# Survey of minimum direct gaps across crystals of three elements

Listed below are the minimum direct gaps of 10 crystals of three elements, as obtained from calculations at the PBE level with GPAW 26.7.0. Structural relaxation was carried out beforehand with a different method, r2SCAN+D3(BJ). It should be added that the mean atomic mass follows from the formula alone and is not an outcome of the calculations.

| crystal | structure | mean atomic mass (u) | minimum direct gap (eV) |
|---|---|---|---|
| ZrGeTe4 | Cmc2_1 | 112.4 | 0.33 |
| SnSeS | P3m1 | 76.6 | 1.08 |
| MoSnS4 | P-6m2 | 57.1 | 1.13 |
| MgSn5O6 | Pm | 59.5 | 1.14 |
| WMoSe4 | P-3m1 | 99.3 | 1.22 |
| W2Se3S | Pmn2_1 | 106.1 | 1.28 |
| W4Se5S3 | Cm | 102.2 | 1.33 |
| W4SeS7 | Cm | 86.6 | 1.53 |
| HfSeS | P3m1 | 96.5 | 1.57 |
| BSbN2 | R3 | 40.1 | 2.48 |

Taken across the table, minimum direct gap and mean atomic mass vary without any evident pattern between them.